The following table contains calculated values of the work function and surface energy for 11 films with (100) faces that contain sulfur. The calculations were carried out in GPAW 26.7.0 with PBEsol.

| crystal | crystal structure | film | work function (eV) | surface energy (J/m²) |
|---|---|---|---|---|
| Ga3SbS4(100) | I4/mmm | 10.8 Å | 4.1 | 0.268 |
| KMnCuS2(100) | I-4m2 | 5.8 Å | 3.7 | 0.660 |
| TlNi2S2(100) | I4/mmm | 7.4 Å | 4.6 | 0.518 |
| KCu3S2(100) | C2/m | 6.6 Å | 3.4 | 0.391 |
| PdSeS(100) | Pca2_1 | 11.6 Å | 4.7 | 0.642 |
| Ti2GaSeS2(100) | C2 | 14.1 Å | 5.2 | 0.250 |
| FeS2(100) | Pnnm | 6.6 Å | 4.9 | 2.172 |
| RuS2(100) | Pnnm | 9.0 Å | 5.0 | 2.089 |
| MgCuS2(100) | C2/m | 13.3 Å | 5.3 | 0.493 |
| Sn7Se5S2(100) | C2/m | 8.4 Å | 4.6 | 0.362 |
| V2SeS(100) | Pmmn | 4.8 Å | 4.3 | 1.113 |

Within this table, the work function gives no clear indication of the surface energy. The 3 crystals that contain copper have a mean work function of 4.1 eV, the others one of 4.7 eV. The largest work function in the table is found for MgCuS2(100) (5.3 eV), the smallest for KCu3S2(100) (3.4 eV).